## Table: density and lattice parameter a of crystals of space group P-4m2 that contain antimony

This table covers 10 crystals of space group P-4m2 that contain antimony. It shows density and lattice parameter a. These were computed with SevenNet-0, using SevenNet. Unlike the other columns, the mean atomic mass is not computed. The formula gives it.

```
crystal     density (g/cm³)   a (Å)  mean atomic mass (u)
Al2SbP                3.464  4.0781                  51.7
B2SbAs                5.620  3.5488                  54.6
Al2SbAs               3.919  4.1957                  62.7
Ga2SbP                4.900  4.0700                  73.0
Mn2NiCuSb2            7.247  4.2489                  79.3
Ga2SbAs               5.217  4.2124                  84.0
In2Cu2SnSb            7.296  4.5671                  99.5
In2SbAs               5.366  4.5206                 106.6
Gd2AuSb4              8.720  4.4079                 142.6
Tl6BiSb5              7.129  4.8200                 170.3
```

The largest lattice parameter a in the table belongs to Tl6BiSb5. The smallest belongs to B2SbAs. Lattice parameter a and mean atomic mass tend to go together. Where the lattice parameter a is larger, the mean atomic mass is usually higher too. In2Cu2SnSb and Gd2AuSb4 are one exception. The lattice parameter a of In2Cu2SnSb is larger (4.5671 Å against 4.4079 Å). But its mean atomic mass is lower (99.5 u against 142.6 u). The lattice parameter a rises down the group in B2SbAs 3.5488 Å, Al2SbAs 4.1957 Å, Ga2SbAs 4.2124 Å, In2SbAs 4.5206 Å. There is no step where it falls.